This table gives calculated values of the lattice parameter a, band gap and formation energy for 9 crystals of space group I-4 that contain lead. The calculations used PBEsol and were carried out in the unnamed code. The mean atomic mass follows from the formula of each compound and is included for reference, not as a calculated result.

| crystal | a (Å) | band gap (eV) | mean atomic mass (u) | formation energy (eV/atom) |
|---|---|---|---|---|
| ZnGePbSe4 | 5.499 | 0.6 | 94 | -0.3101 |
| SiGe4SnPb2 | 6.072 | 0.0 | 106 | 0.1740 |
| SiSnPb2P4 | 6.844 | 0.2 | 86 | 0.0659 |
| MgCdPb2P4 | 5.958 | 0.0 | 84 | 0.0175 |
| Si2Ge4SnPb | 5.874 | 0.0 | 84 | 0.1066 |
| MgCdPb2As4 | 6.159 | 0.0 | 106 | -0.0123 |
| ZnSiPbSe4 | 5.440 | 1.0 | 88 | -0.3903 |
| SrMgMoPbO6 | 5.551 | 2.1 | 51 | -2.3004 |
| Zn2GePbP4 | 5.559 | 0.4 | 67 | -0.0856 |

The values of the lattice parameter a span the interval between 5.440 Å, found for ZnSiPbSe4, and 6.844 Å, found for SiSnPb2P4. As a rule, though with some deviations, the crystals whose lattice parameter a is larger are also those whose formation energy is higher.

One deviation concerns MgCdPb2As4 and Si2Ge4SnPb. The lattice parameter a is larger for MgCdPb2As4, at 6.159 Å against 5.874 Å, but the formation energy of MgCdPb2As4, -0.0123 eV/atom, is lower than that of Si2Ge4SnPb, 0.1066 eV/atom. For ZnGePbSe4 the lattice parameter a is 5.499 Å and for SrMgMoPbO6 it is 5.551 Å, almost the same value, while the formation energy amounts to -0.3101 eV/atom for the former and -2.3004 eV/atom for the latter. Among the crystals in the table, 3 contain zinc. Their mean lattice parameter a is 5.499 Å, compared with 6.076 Å for the remainder.

Calculations of this kind do not establish whether all of these crystals can be synthesized, and some of them exist only as theoretical structures.